Formation energy and elastic constant C44, calculated for crystals that contain gold

Calculated with PET-OMAD-S in UPET, the formation energy and elastic constant C44 of 8 crystals that contain gold are listed here.

| crystal | structure | formation energy (eV/atom) | C44 (GPa) |
|---|---|---|---|
| MgAu3 | Cu3Au type | −0.3972 | 34.17 |
| MgZnAu6 | P4/mmm | −0.2716 | 31.00 |
| Cu2AuPdSn2 | I4mm | −0.2057 | 32.53 |
| AuPd2Bi | Heusler | −0.2056 | 43.99 |
| Zn3Au | Cu3Au type | −0.1589 | 31.39 |
| InCuAu2Sn | P3m1 | −0.0974 | 21.27 |
| CsAu4Se3 | P4/mmm | −0.0565 | 16.84 |
| InAu2Bi3 | P4/mmm | 0.0357 | 15.76 |

The formation energy is highest for InAu2Bi3 and lowest for MgAu3. Crystals with a higher formation energy mostly have a lower elastic constant C44. An exception is AuPd2Bi. Its formation energy, −0.2056 eV/atom, is higher than that of MgZnAu6, −0.2716 eV/atom, but its elastic constant C44, 43.99 GPa, is higher than the 31.00 GPa of MgZnAu6. The formation energy hardly separates Cu2AuPdSn2 (−0.2057 eV/atom) from AuPd2Bi (−0.2056 eV/atom). Their elastic constants C44, 32.53 GPa and 43.99 GPa, are clearly apart.